### Computed density of states near the Fermi level, density and elastic constant C12 in crystals of three elements

The table below lists the density of states near the Fermi level, density and elastic constant C12 of 8 crystals of three elements. I calculated all values with PBE in the unnamed code.

```
crystal	DOS within 0.2 eV of the Fermi level (states/eV per atom)	density (g/cm³)	C12 (GPa)
MgCuP (P-62m)	0.03	4.41	60.76
TaWSe8 (P422)	0.33	7.18	42.71
BaEuSi4 (P-3m1)	0.54	4.81	47.06
TiMoN2 (P6_3/mmc)	0.61	7.20	177.06
Y3ScAu4 (Im-3m)	0.64	10.12	75.66
MnFePd6 (Fm-3m)	0.81	10.45	137.78
YScSi (I4/mmm)	1.27	3.92	52.87
Y3Mg4Sc (Im-3m)	1.29	3.20	37.35
```

As a rule, where the density is higher, the elastic constant C12 is higher too. Not every pair fits. The elastic constant C12 of TaWSe8 is lower than that of MgCuP (42.71 GPa against 60.76 GPa), although the density of TaWSe8 is higher (7.18 g/cm³ against 4.41 g/cm³).